# Calculated minimum direct gap, mean nearest-neighbour distance, maximum zone-centre phonon frequency without LO shift and minimum optical phonon frequency of crystals of space group P2_1/c

The 8 crystals of space group P2_1/c in the table below are compared by their minimum direct gap, mean nearest-neighbour distance, maximum zone-centre phonon frequency without LO shift and minimum optical phonon frequency, which were computed with the unnamed code at the PBEsol level.

| crystal | minimum direct gap (eV) | mean nearest-neighbour distance (Å) | max. phonon at Γ, no LO shift (cm⁻¹) | min. optical phonon at Γ (cm⁻¹) |
|---|---|---|---|---|
| BaSnS2 | 1.713 | 2.69 | 276.0 | 23.6 |
| IrSnSe | 0.865 | 2.51 | 273.1 | 81.0 |
| SiO2 | 5.656 | 1.62 | 1219.9 | 20.8 |
| SnO2 | 0.614 | 1.99 | 800.0 | -144.1 |
| LiBiO3 | 0.635 | 2.01 | 674.6 | 51.7 |
| LuScAl2O6 | 3.078 | 1.85 | 800.4 | -113.5 |
| HfTiPb2O6 | 1.358 | 2.11 | 806.6 | -192.5 |
| HfSnO4 | 2.559 | 2.07 | 758.5 | 83.5 |

Crystals with a larger mean nearest-neighbour distance tend to have a lower maximum zone-centre phonon frequency without LO shift, although this is a general tendency and not a strict rule. When HfTiPb2O6 and SnO2 are compared, the tendency is reversed: HfTiPb2O6 has the larger mean nearest-neighbour distance, 2.11 Å against 1.99 Å, yet its maximum zone-centre phonon frequency without LO shift is higher, 806.6 cm⁻¹ against 800.0 cm⁻¹. The two ends of the range of mean nearest-neighbour distance are BaSnS2, with the largest mean nearest-neighbour distance of 2.69 Å, and SiO2, with the smallest mean nearest-neighbour distance of 1.62 Å.

One thing to keep in mind when reading the table is that negative frequencies are really imaginary ones, so a structure that has them is not stable as it stands.